## Crystals that contain magnesium: calculated elastic constant C33, bulk modulus and mean nearest-neighbour distance

Using MACE-MPA-0 calculations run in MACE, the elastic constant C33, bulk modulus and mean nearest-neighbour distance were determined for 9 crystals that contain magnesium. The results are shown below.

```
crystal	structure	C33 (GPa)	bulk modulus (GPa)	mean nearest-neighbour distance (Å)
Mg3Si2GeSb6	P31m	55	37	2.65
MgCdHg8Se10	P3m1	67	40	2.70
Mg3Te2Se	I-4m2	53	40	2.71
MgTe	NiAs type	100	48	2.99
Mg4As2S	P4/mmm	131	52	2.65
MgZnHgS3	P3m1	101	56	2.43
MgSiAs2	R-3m	118	74	2.60
MgZnNiAu	P4/mmm	114	87	2.65
MgTi2Ga	I-4m2	158	94	2.81
```

On the whole, the elastic constant C33 follows the bulk modulus, with crystals of higher bulk modulus mostly showing a higher elastic constant C33. The trend does not hold for every pair. For MgZnNiAu the bulk modulus is 87 GPa, higher than the 52 GPa of Mg4As2S, but the elastic constant C33 of MgZnNiAu is 114 GPa, which is lower than the 131 GPa found for Mg4As2S. The two ends of the range in elastic constant C33 are marked by MgTi2Ga, with 158 GPa, and by Mg3Te2Se, with 53 GPa.